**Table of density of states near the Fermi level and distance to the site's neighbours for point defects in crystals that contain titanium**

This table reports calculated density of states near the Fermi level and distance to the site's neighbours for 16 point defects in crystals that contain titanium. The calculations were made with PBEsol in the unnamed plane-wave code.

```json
[
  {"crystal": "TiCo", "crystal structure": "CsCl type", "defect": "Rh-doped, cell of 32 atoms", "DOS within 0.4 eV of the Fermi level (states/eV per atom)": 1.13, "mean distance to neighbours (Å)": 2.60},
  {"crystal": "Ti6SiGe2", "crystal structure": "P-62m", "defect": "As-doped, cell of 54 atoms", "DOS within 0.4 eV of the Fermi level (states/eV per atom)": 0.68, "mean distance to neighbours (Å)": 2.57},
  {"crystal": "Ti3NbAl2N2", "crystal structure": "P3m1", "defect": "Bi-doped, cell of 32 atoms", "DOS within 0.4 eV of the Fermi level (states/eV per atom)": 0.44, "mean distance to neighbours (Å)": 2.69},
  {"crystal": "TiC", "crystal structure": "rock salt", "defect": "Cl-doped, cell of 54 atoms", "DOS within 0.4 eV of the Fermi level (states/eV per atom)": 0.20, "mean distance to neighbours (Å)": 2.33},
  {"crystal": "ZrTiCoSi2", "crystal structure": "I-4m2", "defect": "Nb-doped, cell of 25 atoms", "DOS within 0.4 eV of the Fermi level (states/eV per atom)": 0.89, "mean distance to neighbours (Å)": 3.06},
  {"crystal": "Ti5Ge3O", "crystal structure": "P6_3/mcm", "defect": "V-doped, cell of 36 atoms", "DOS within 0.4 eV of the Fermi level (states/eV per atom)": 0.56, "mean distance to neighbours (Å)": 2.57},
  {"crystal": "Ti2Sn", "crystal structure": "P6_3/mmc", "defect": "25% Sb", "DOS within 0.4 eV of the Fermi level (states/eV per atom)": 0.99, "mean distance to neighbours (Å)": 2.90},
  {"crystal": "TiPt3", "crystal structure": "Cu3Au type", "defect": "Al-doped, cell of 32 atoms", "DOS within 0.4 eV of the Fermi level (states/eV per atom)": 0.90, "mean distance to neighbours (Å)": 2.75},
  {"crystal": "Zr2HfTi3N6", "crystal structure": "Cm", "defect": "8.33% S", "DOS within 0.4 eV of the Fermi level (states/eV per atom)": 0.37, "mean distance to neighbours (Å)": 2.40},
  {"crystal": "Ti2NiPtSi2", "crystal structure": "Pmn2_1", "defect": "Ag-doped, cell of 24 atoms", "DOS within 0.4 eV of the Fermi level (states/eV per atom)": 0.53, "mean distance to neighbours (Å)": 2.72},
  {"crystal": "Ti2In5", "crystal structure": "P4/mbm", "defect": "Zr-doped, cell of 28 atoms", "DOS within 0.4 eV of the Fermi level (states/eV per atom)": 0.66, "mean distance to neighbours (Å)": 3.03},
  {"crystal": "Hf4Ti3N7", "crystal structure": "R-3m", "defect": "14.3% P", "DOS within 0.4 eV of the Fermi level (states/eV per atom)": 0.38, "mean distance to neighbours (Å)": 2.55},
  {"crystal": "Zr2HfTiN4", "crystal structure": "P2/m", "defect": "12.5% S", "DOS within 0.4 eV of the Fermi level (states/eV per atom)": 0.34, "mean distance to neighbours (Å)": 2.44},
  {"crystal": "Ti3Pd5", "crystal structure": "P4/mmm", "defect": "Nb-doped, cell of 32 atoms", "DOS within 0.4 eV of the Fermi level (states/eV per atom)": 0.80, "mean distance to neighbours (Å)": 2.91},
  {"crystal": "TiCr2", "crystal structure": "cubic Laves", "defect": "Mo-doped, cell of 24 atoms", "DOS within 0.4 eV of the Fermi level (states/eV per atom)": 0.68, "mean distance to neighbours (Å)": 2.47},
  {"crystal": "HfTi3N4", "crystal structure": "Cmmm", "defect": "8.33% Pb", "DOS within 0.4 eV of the Fermi level (states/eV per atom)": 0.41, "mean distance to neighbours (Å)": 2.30}
]
```

At 3.06 Å, the distance to the site's neighbours of Nb-doped ZrTiCoSi2 is the largest in the set. The smallest distance to the site's neighbours belongs to HfTi3N4 with 8.33% Pb, with 2.30 Å. A higher density of states near the Fermi level usually goes together with a larger distance to the site's neighbours in this table. Compared with Zr-doped Ti2In5, Rh-doped TiCo has a higher density of states near the Fermi level, 1.13 states/eV per atom against 0.66 states/eV per atom. Its distance to the site's neighbours, however, is smaller: 2.60 Å for Rh-doped TiCo and 3.03 Å for Zr-doped Ti2In5.